Computed elastic constant C13, maximum zone-centre phonon frequency without LO shift, elastic constant C33 and transverse speed of sound for crystals of space group P4/mmm

The following 10 crystals of space group P4/mmm are shown with elastic constant C13, maximum zone-centre phonon frequency without LO shift, elastic constant C33 and transverse speed of sound. The calculations used MACE-MPA-0 and were run in MACE.

| crystal | C13 (GPa) | max. phonon at Γ, no LO shift (cm⁻¹) | C33 (GPa) | transverse speed of sound (km/s) |
|---|---|---|---|---|
| TaNbC2 | 185 | 538.11 | 707.58 | 4.27 |
| Ta5Mo3 | 169 | 219.21 | 418.56 | 2.23 |
| Sr3Hf2NbO9 | 81 | 758.32 | 334.13 | 3.62 |
| Ca2TiSnO6 | 96 | 792.32 | 306.68 | 4.51 |
| SrNb2SnO6 | 119 | 546.48 | 293.69 | 2.93 |
| Ba4Sn5PbO15 | 79 | 667.62 | 248.21 | 3.35 |
| LiMg6InO8 | 96 | 641.99 | 236.13 | 4.92 |
| NbGaPb2O6 | 111 | 672.31 | 235.79 | 2.95 |
| Mn2NiAg | 106 | 217.57 | 134.76 | 2.44 |
| NaPb | 17 | 149.34 | 27.80 | 1.34 |

A higher transverse speed of sound goes with a higher maximum zone-centre phonon frequency without LO shift in most cases here. An exception is TaNbC2. It has a higher transverse speed of sound than NbGaPb2O6 (4.27 km/s and 2.95 km/s), yet a lower maximum zone-centre phonon frequency without LO shift (538.11 cm⁻¹ and 672.31 cm⁻¹). Such calculations leave open whether the crystals can be made. Some of them have not gone beyond paper.